# Density of states near the Fermi level, volume per atom and Fermi velocity for a set of crystals that contain thallium

This table summarises the density of states near the Fermi level, volume per atom and Fermi velocity of 8 crystals that contain thallium. The values are not measured but were calculated with LDA in GPAW.

```
crystal             DOS within 0.2 eV of the Fermi level (states/eV per atom)  volume per atom (Å³)  mean Fermi velocity (×10⁵ m/s)
YTl (CsCl type)                                                         0.691                 25.06                             3.5
LaTl3 (Cu3Au type)                                                      0.527                 26.45                             6.5
CaTl3 (Cu3Au type)                                                      0.515                 25.55                             9.2
TlHg (CsCl type)                                                        0.473                 24.93                            12.1
TlPb (R-3m)                                                             0.439                 27.88                            11.7
MgTl (CsCl type)                                                        0.360                 22.51                            14.0
LiTl (CsCl type)                                                        0.313                 18.88                            13.5
Tl2BiSb (P-4m2)                                                         0.173                 36.70                             5.9
```

At the extremes of the table are Tl2BiSb, whose volume per atom of 36.70 Å³ is the largest volume per atom listed, and LiTl, whose volume per atom of 18.88 Å³ is the smallest volume per atom. In general, the volume per atom decreases as the Fermi velocity increases, although the correspondence is not strict. TlPb departs from this trend. Its Fermi velocity is higher than that of YTl (11.7 ×10⁵ m/s against 3.5 ×10⁵ m/s), yet its volume per atom is larger (27.88 Å³ against 25.06 Å³).